For 7 crystals of space group R3m, the mean nearest-neighbour distance, net spin moment per atom and density listed in the table are results of calculations carried out with the unnamed plane-wave code at the PBEsol level. The column of mean atomic masses derives from the formulas and not from the calculations. Some of the crystals considered here exist only on paper, and calculations of this kind do not reveal whether all of them can be made.

| crystal | mean nearest-neighbour distance (Å) | net moment per atom (μB) | density (g/cm³) | mean atomic mass (u) |
|---|---|---|---|---|
| Co3Ni4Pd8Pt | 2.55 | 0.681 | 11.64 | 91 |
| Ni3Ag4Ir | 2.60 | 0.172 | 11.84 | 100 |
| Ni3Ag4Mo | 2.60 | 0.143 | 10.29 | 88 |
| Nb2AlCo7Mo3 | 2.44 | 0.069 | 9.30 | 70 |
| Nb2Co7Mo4 | 2.46 | 0.068 | 9.98 | 76 |
| ZrNb2Co7Mo3 | 2.48 | 0.061 | 9.65 | 75 |
| CeB3C3 | 1.67 | 0.020 | 5.26 | 30 |

In most of these crystals a higher density is matched by a larger mean nearest-neighbour distance, although this holds as a tendency rather than a rule. One pair that goes against it is Co3Ni4Pd8Pt and Ni3Ag4Mo. Although Co3Ni4Pd8Pt has the higher density, 11.64 g/cm³ compared with 10.29 g/cm³, its mean nearest-neighbour distance of 2.55 Å is smaller than the 2.60 Å of Ni3Ag4Mo.